## Calculated values of work function and density of states near the Fermi level for films that contain silicon

Using vdW-DF2 in SIESTA 5.4.2, we calculate the work function and density of states near the Fermi level for each of 8 films that contain silicon. The table shows the values. We relax the crystal structures with PBE before these calculations.

| crystal | crystal structure | film | work function (eV) | DOS within 0.2 eV of the Fermi level (states/eV per atom) |
|---|---|---|---|---|
| TaReSi4(110) | C2/m | 9.0 Å | 4.89 | 0.42 |
| Nb2MoSi6(0001) | – | 13 Å, Mo at the surface | 4.45 | 0.53 |
| HfNb2Si6(0001) | – | 13 Å, Hf at the surface | 3.48 | 0.57 |
| TiNiSi2(100) | Pmn2_1 | 3.8 Å | 4.42 | 0.61 |
| LaIrSi3(100) | I4mm | 4.3 Å | 4.03 | 0.64 |
| TaNb2Si6(0001) | – | 13 Å, Ta at the surface | 4.21 | 0.68 |
| WSiGe(100) | Cmmm | 4.7 Å | 4.82 | 0.70 |
| NbSi2(0001) | – | 13 Å, Nb at the surface | 4.05 | 0.70 |

The work function is largest for TaReSi4(110), at 4.89 eV, and smallest for HfNb2Si6(0001), at 3.48 eV. Sorting by density of states near the Fermi level leaves the work function without a clear pattern. The 4 crystals that contain niobium have a mean work function of 4.05 eV, the others one of 4.54 eV.